Crystals of space group R3m and their density and volume per atom

For 7 crystals of space group R3m, the density and volume per atom were obtained from vdW-DF-C09 calculations carried out with SIESTA 5.4.2, and the results are collected in the following table.

```
crystal	density (g/cm³)	volume per atom (Å³)
InSbTe3	6.61	31.132
GaSbTe3	6.55	29.110
AlSbTe3	6.04	29.235
Ge2SiN4	5.64	9.655
GaIn3As2P2	4.97	26.138
MgCdS2	3.50	23.853
Al8SbAs2P5	2.97	22.443
```

- At the upper end of the range of volumes per atom stands InSbTe3 with 31.132 Å³, and at the lower end Ge2SiN4 with 9.655 Å³.
- As a rule, those crystals whose volume per atom is larger also have a density that is higher.
- Not every pair follows the trend. MgCdS2, whose volume per atom is larger than that of Ge2SiN4 (23.853 Å³ versus 9.655 Å³), has a density of 3.50 g/cm³, which is lower than the 5.64 g/cm³ found for Ge2SiN4.
- The density of a crystal equals its mean atomic mass over its volume per atom, and when these are given in u and Å³, multiplying by 1.6605 converts the result to g/cm³.
- Averaged over the 3 crystals that contain tellurium, the volume per atom is 29.826 Å³. For the remaining crystals the average is 20.522 Å³.